The table lists density of states near the Fermi level, density and formation energy for 6 crystals of space group R-3m that contain carbon, calculated at the PBE level with VASP.

| crystal | DOS within 0.2 eV of the Fermi level (states/eV per atom) | density (g/cm³) | formation energy (eV/atom) |
|---|---|---|---|
| Hf2W2C3 | 0.48 | 14.1 | −0.258 |
| Ti2Ta2VC5 | 0.34 | 9.1 | −0.725 |
| HfNb4C5 | 0.26 | 8.8 | −0.711 |
| Hf2Ti3C5 | 0.16 | 8.3 | −0.896 |
| Zr5CN4 | 0.34 | 7.1 | −1.610 |
| V5C2N3 | 0.75 | 6.0 | −0.795 |

In general, the formation energy is higher where the density is higher. The tendency does not hold for Ti2Ta2VC5 and HfNb4C5. With a higher density (9.1 g/cm³ against 8.8 g/cm³), Ti2Ta2VC5 still has a lower formation energy (−0.725 eV/atom against −0.711 eV/atom). The 3 crystals that contain hafnium have a mean density of 10.4 g/cm³, the others one of 7.4 g/cm³. The density of Hf2W2C3, 14.1 g/cm³, is the highest density listed, while that of V5C2N3, 6.0 g/cm³, is the lowest density.

Measured volumes are usually slightly smaller than those from PBE, so the calculated densities come out slightly low.